Calculated values of gap between filled and empty levels and maximum atomic spin moment for 6 antimony-doped crystals follow. Method: PBE, program: Quantum ESPRESSO.

| crystal | crystal structure | defect | gap between filled and empty levels (eV) | max. spin moment of an atom (μB) |
|---|---|---|---|---|
| HfSiC2 | R3m | Sb-doped, +2.25% biaxial strain in the (0001) plane, cell of 28 atoms | 0.000 | 0.031 |
| Zr2TiSiO8 | I-4m2 | Sb-doped, cell of 48 atoms | 0.382 | 0.135 |
| CaSnB2O6 | R-3 | Sb-doped, cell of 40 atoms | 0.177 | 0.166 |
| SnSiO4 | P2 | Sb-doped, cell of 36 atoms | 0.403 | 0.195 |
| S | P3_221 | Sb-doped, cell of 27 atoms | 0.707 | 0.215 |
| MgTi2MnO6 | R3 | Sb-doped, cell of 40 atoms | 0.000 | 3.896 |

The gap between filled and empty levels and the maximum atomic spin moment do not follow each other in any clear way here.